I calculated the ionisation energy and band gap for 8 films with (11-20) faces with optB86b-vdW, using VASP, and list the results below. Before these calculations, I relaxed all structures with r2SCAN.

| crystal | crystal structure | film | ionisation energy (eV) | band gap (eV) |
|---|---|---|---|---|
| CaGaGeH(11-20) | P3m1 | 6.2 Å | 4.2 | 0.334 |
| InBP2(11-20) | R3m | 7.3 Å | 5.2 | 0.627 |
| Ge3Sn(11-20) | R3m | 8.3 Å, H-capped | 4.5 | 0.709 |
| GeSn2Te2Se(11-20) | P3m1 | 4.3 Å | 4.8 | 0.878 |
| SiGeSn(11-20) | P3m1 | 8.3 Å, H-capped | 4.6 | 0.997 |
| Pb3Se2S(11-20) | P-3m1 | 4.3 Å | 4.9 | 1.510 |
| Cd2SeS(11-20) | P3m1 | 8.4 Å | 6.1 | 1.644 |
| KClO3(11-20) | R3m | 17.1 Å | 6.6 | 5.021 |

- KClO3(11-20) has the highest ionisation energy in the table, at 6.6 eV, and CaGaGeH(11-20) the lowest, at 4.2 eV.
- Crystals with a larger band gap mostly have a higher ionisation energy as well.
- SiGeSn(11-20) goes against this. Its band gap is larger than that of InBP2(11-20) (0.997 eV against 0.627 eV), yet its ionisation energy is lower (4.6 eV against 5.2 eV).
- Taking only the 4 crystals that contain germanium, the mean ionisation energy is 4.5 eV, compared with 5.7 eV for all other entries.